The Debye temperature, minimum direct gap and density given below were computed for 9 crystals of two elements at the RPBE level, with SIESTA 5.4.2 used for all runs.

| crystal | elastic Debye temperature (K) | minimum direct gap (eV) | density (g/cm³) |
|---|---|---|---|
| SiO2 (P3_121) | 561 | 6.002 | 2.5 |
| MgTe (zinc blende) | 200 | 2.499 | 3.5 |
| SiO2 (rutile) | 1135 | 4.670 | 4.1 |
| CdS (zinc blende) | 219 | 1.245 | 4.4 |
| CdTe (zinc blende) | 144 | 0.624 | 5.2 |
| ZnTe (wurtzite) | 217 | 1.388 | 5.2 |
| ZnTe (zinc blende) | 219 | 1.283 | 5.2 |
| CdTe (wurtzite) | 152 | 0.766 | 5.3 |
| WO3 (ReO3 type) | 591 | 1.590 | 6.8 |

The lowest Debye temperature is obtained for CdTe (zinc blende) (144 K) and the highest Debye temperature for SiO2 (rutile) (1135 K). On the whole, Debye temperature increases along with minimum direct gap: where the minimum direct gap is larger, the Debye temperature is usually higher too. Exceptions exist, such as MgTe compared with CdS. The minimum direct gap of MgTe (2.499 eV) is larger than that of CdS (1.245 eV), but its Debye temperature (200 K) is lower than 219 K. Of the crystals listed, 3 contain oxygen. Their mean Debye temperature is 762 K, against 192 K for the remainder.